### Values of maximum atomic spin moment and gap between filled and empty levels for a set of point defects in crystals that contain sodium

Below are the maximum atomic spin moment and gap between filled and empty levels of 7 point defects in crystals that contain sodium, all calculated with PBE in CP2K. These calculations start from structures that had already been relaxed with PBEsol.

```json
[
  {"crystal": "NaH", "crystal structure": "rock salt", "defect": "Na vacancy, cell of 31 atoms", "max. spin moment of an atom (μB)": 0.1, "gap between filled and empty levels (eV)": 0.000},
  {"crystal": "NaTlO2", "crystal structure": "R-3m", "defect": "Cd-doped, cell of 28 atoms", "max. spin moment of an atom (μB)": 0.1, "gap between filled and empty levels (eV)": 0.000},
  {"crystal": "Na3AuS2", "crystal structure": "R-3c", "defect": "H interstitial, cell of 25 atoms", "max. spin moment of an atom (μB)": 0.4, "gap between filled and empty levels (eV)": 0.472},
  {"crystal": "K3Na3B2S6", "crystal structure": "P-1", "defect": "B-on-S antisite (site 1 of 3), cell of 28 atoms", "max. spin moment of an atom (μB)": 0.5, "gap between filled and empty levels (eV)": 0.740},
  {"crystal": "NaAl3H6Se2O14", "crystal structure": "R-3m", "defect": "H vacancy, cell of 25 atoms", "max. spin moment of an atom (μB)": 0.8, "gap between filled and empty levels (eV)": 0.781},
  {"crystal": "Na3Cr3GeO8", "crystal structure": "P2/m", "defect": "H interstitial, cell of 31 atoms", "max. spin moment of an atom (μB)": 3.6, "gap between filled and empty levels (eV)": 0.637},
  {"crystal": "NaMnO2", "crystal structure": "P-1", "defect": "Na vacancy, cell of 23 atoms", "max. spin moment of an atom (μB)": 3.8, "gap between filled and empty levels (eV)": 0.758}
]
```

Where the gap between filled and empty levels is larger, the maximum atomic spin moment tends to be larger too. Against this, the B-on-S antisite in K3Na3B2S6 has a larger gap between filled and empty levels than the H interstitial in Na3Cr3GeO8 (0.740 eV against 0.637 eV), while its maximum atomic spin moment is smaller: 0.5 μB against 3.6 μB.